## Minimum direct gap, ionisation energy and electron affinity of films that contain oxygen

Listed here are 11 films that contain oxygen together with their minimum direct gap, ionisation energy and electron affinity, which were obtained from PBE calculations in GPAW. All crystal structures were relaxed beforehand with r2SCAN.

<table>
<tr><th>crystal</th><th>crystal structure</th><th>film</th><th>minimum direct gap (eV)</th><th>ionisation energy (eV)</th><th>electron affinity (eV)</th></tr>
<tr><td>NaCNO(11-20)</td><td>R3m</td><td>6.9 Å</td><td>4.7</td><td>6.198</td><td>1.498</td></tr>
<tr><td>HfO2(100)</td><td>P4_2/nmc</td><td>8.9 Å</td><td>3.3</td><td>5.033</td><td>1.826</td></tr>
<tr><td>NaNO2(110)</td><td>Imm2</td><td>12.1 Å</td><td>2.5</td><td>5.659</td><td>3.203</td></tr>
<tr><td>ZrHfO4(100)</td><td>Cmmm</td><td>13.7 Å</td><td>3.7</td><td>7.365</td><td>3.652</td></tr>
<tr><td>Ta2O5(010)</td><td>Cmmm</td><td>6.6 Å</td><td>2.7</td><td>5.589</td><td>3.859</td></tr>
<tr><td>SrBiIO2(100)</td><td>Cmcm</td><td>11.7 Å</td><td>1.5</td><td>5.818</td><td>4.347</td></tr>
<tr><td>TiO2(10-11)</td><td>P6_222</td><td>7.8 Å</td><td>3.4</td><td>7.850</td><td>4.541</td></tr>
<tr><td>CdO(110)</td><td>zinc blende</td><td>9.0 Å</td><td>0.5</td><td>5.604</td><td>5.083</td></tr>
<tr><td>GeO2(101)</td><td>rutile</td><td>9.7 Å</td><td>1.8</td><td>7.081</td><td>5.322</td></tr>
<tr><td>MgSb2O6(100)</td><td>P4_2/mnm</td><td>9.4 Å</td><td>1.8</td><td>8.107</td><td>6.337</td></tr>
<tr><td>SnO2(100)</td><td>Pbcn</td><td>7.1 Å</td><td>1.4</td><td>7.759</td><td>6.440</td></tr>
</table>

Crystals with a larger electron affinity tend to have a smaller minimum direct gap. An exception is TiO2(10-11): its electron affinity (4.541 eV) is larger than that of NaNO2(110) (3.203 eV), yet its minimum direct gap, 3.4 eV, is larger than that of NaNO2(110) (2.5 eV). Among these crystals, NaCNO(11-20) has the largest minimum direct gap, 4.7 eV, and CdO(110) the smallest minimum direct gap, 0.5 eV.